# Maximum atomic spin moment, degree of spin polarisation near the Fermi level and shear modulus for a set of crystals of space group P4/mmm that contain cobalt

The table lists the maximum atomic spin moment, degree of spin polarisation near the Fermi level and shear modulus of 6 crystals of space group P4/mmm that contain cobalt, calculated with r2SCAN in the unnamed code.

```
crystal   max. spin moment of an atom (μB)  degree of spin polarisation (%)  shear modulus (GPa)
Mn4Co3Pd                             3.681                               73                94.84
Mn4Co3Pt                             3.598                               82               103.10
Mn4Co3Ni                             3.471                               84               109.31
Sc2GaCo                              1.477                               16                53.40
Sc2AlCo                              1.457                               12                48.85
TaAlCo2                              1.180                               90               105.71
```

Crystals with a higher degree of spin polarisation near the Fermi level mostly have a higher shear modulus as well. An exception: TaAlCo2, with a higher degree of spin polarisation near the Fermi level than Mn4Co3Ni (90 % against 84 %), has a shear modulus of 105.71 GPa, which is lower than the 109.31 GPa of Mn4Co3Ni. Averaged over the 3 crystals that contain manganese, the shear modulus is 102.42 GPa. Averaged over the others, it is 69.32 GPa.